For 9 crystals of three elements we computed the mean nearest-neighbour distance and density with HSE06 in the unnamed plane-wave code, and the results are collected in the table. We list the mean atomic mass as well, but it is fixed by the formula and not computed in these runs.

| crystal | structure | mean nearest-neighbour distance (Å) | density (g/cm³) | mean atomic mass (u) |
|---|---|---|---|---|
| YInCu2 | Heusler | 2.88 | 7.5 | 82.70 |
| LiAlTe2 | P3m1 | 2.76 | 4.6 | 72.28 |
| GaInP2 | P4/mmm | 2.65 | 5.4 | 61.62 |
| InCd2N | R-3m | 2.55 | 7.7 | 88.41 |
| Nb6PbS16 | Amm2 | 2.36 | 4.1 | 55.55 |
| HfCo2Si2 | I4/mmm | 2.34 | 9.0 | 70.51 |
| CaHfN2 | R-3m | 2.30 | 7.9 | 61.65 |
| Hf4CN3 | Cmmm | 2.26 | 13.5 | 96.00 |
| Co4BC | Fdd2 | 1.88 | 8.1 | 43.09 |

If you compare two crystals from the table, the one with the higher density usually has the smaller mean nearest-neighbour distance. The tendency does not hold for YInCu2 and Nb6PbS16. The density of YInCu2 is higher, 7.5 g/cm³ compared with 4.1 g/cm³, but its mean nearest-neighbour distance, 2.88 Å, is larger than that of Nb6PbS16, 2.36 Å. YInCu2 has the largest mean nearest-neighbour distance in the table, at 2.88 Å, and Co4BC has the smallest mean nearest-neighbour distance, at 1.88 Å.